Here we gather the calculated mean nearest-neighbour distance and density of states near the Fermi level of 9 crystals of two elements. Every value was obtained with r2SCAN+SOC using the unnamed code.

| crystal | structure | mean nearest-neighbour distance (Å) | DOS within 0.2 eV of the Fermi level (states/eV per atom) |
|---|---|---|---|
| MoC | P6_3/mmc | 2.19 | 0.33 |
| ZrSi2 | Cmcm | 2.57 | 0.22 |
| AlCu | P4/mmm | 2.57 | 0.27 |
| Cu2Pt | Cmcm | 2.59 | 0.31 |
| AlAg | P2_13 | 2.64 | 0.23 |
| Hf5Se4 | I4/m | 2.75 | 0.43 |
| NbMo | Cmmm | 2.77 | 0.60 |
| BaAl2 | cubic Laves | 3.18 | 0.52 |
| La3Pb | Cu3Au type | 3.58 | 1.35 |

The density of states near the Fermi level ranges from 0.22 states/eV per atom for ZrSi2 up to 1.35 states/eV per atom for La3Pb, so these two crystals mark the lowest and the highest density of states near the Fermi level in the table. The table suggests that the mean nearest-neighbour distance follows the density of states near the Fermi level in the same direction, so that a higher density of states near the Fermi level generally goes along with a larger mean nearest-neighbour distance. A counterexample is provided by MoC, whose density of states near the Fermi level of 0.33 states/eV per atom is higher than the 0.23 states/eV per atom of AlAg, while its mean nearest-neighbour distance (2.19 Å) is nevertheless smaller than the 2.64 Å of AlAg.